In the table, 10 point defects in crystals that contain titanium are listed together with their density of states near the Fermi level, outward shift of the neighbours, defect formation energy and maximum shift of a host atom, obtained from PBE calculations performed in the unnamed plane-wave code.

```
crystal	crystal structure	defect	DOS within 0.4 eV of the Fermi level (states/eV per atom)	mean outward shift of neighbours (Å)	defect formation energy (eV)	max. shift of a host atom (Å)
TiVW2O8	Immm	V-on-W antisite, cell of 36 atoms	0.4	0.011	-1.24	0.102
TiSi	Cmmm	Ti vacancy, cell of 31 atoms	0.7	-0.061	0.56	0.147
ZrHfTiN3	Imm2	N vacancy (site 1 of 3), cell of 29 atoms	0.4	0.063	3.00	0.102
Hf2TiNb3N6	P3m1	Ti vacancy, cell of 47 atoms	0.3	0.085	3.44	0.092
Ti6AgAu	Fm-3m	Ag-on-Ti antisite, cell of 32 atoms	1.6	-0.003	0.23	0.010
TiSi2	Fddd	Si-on-Ti antisite, −3% biaxial strain in the (010) plane, cell of 36 atoms	0.4	0.049	2.65	0.107
Ti2Si3Ge	C2	Si vacancy (next to 5 Si and 5 Ti), cell of 35 atoms	0.5	-0.011	2.38	0.132
Ti2AlN3	C2/m	Al vacancy, cell of 35 atoms	0.2	0.143	0.65	0.169
Ti2AlC	P6_3/mmc	Ti vacancy, cell of 31 atoms	0.5	0.081	5.57	0.081
TiW2	Cmmm	W vacancy (site 3 of 3), cell of 35 atoms	1.0	-0.069	3.22	0.102
```

The smallest outward shift of the neighbours was calculated for the W vacancy in TiW2, -0.069 Å, whereas the Al vacancy in Ti2AlN3 reaches the largest outward shift of the neighbours in the set, 0.143 Å. An inverse relation between outward shift of the neighbours and density of states near the Fermi level is observed: a larger outward shift of the neighbours mostly goes with a lower density of states near the Fermi level.

This does not hold for the Ti vacancy in Ti2AlC compared with the V-on-W antisite in TiVW2O8. With a larger outward shift of the neighbours, 0.081 Å versus 0.011 Å, the Ti vacancy in Ti2AlC nonetheless has a higher density of states near the Fermi level, 0.5 states/eV per atom versus 0.4 states/eV per atom. Similarly, the results for the Ag-on-Ti antisite in Ti6AgAu and the Ti vacancy in TiSi do not fit the tendency. With -0.003 Å and -0.061 Å, respectively, the outward shift of the neighbours is larger for the Ag-on-Ti antisite in Ti6AgAu, but the density of states near the Fermi level of the Ag-on-Ti antisite in Ti6AgAu, 1.6 states/eV per atom, is higher than that of the Ti vacancy in TiSi, 0.7 states/eV per atom. A mean outward shift of the neighbours of 0.097 Å is obtained for the 3 crystals that contain nitrogen, compared with 0.000 Å for the others.

Only neutral defects are treated, and atoms added or removed are exchanged with the pure elements.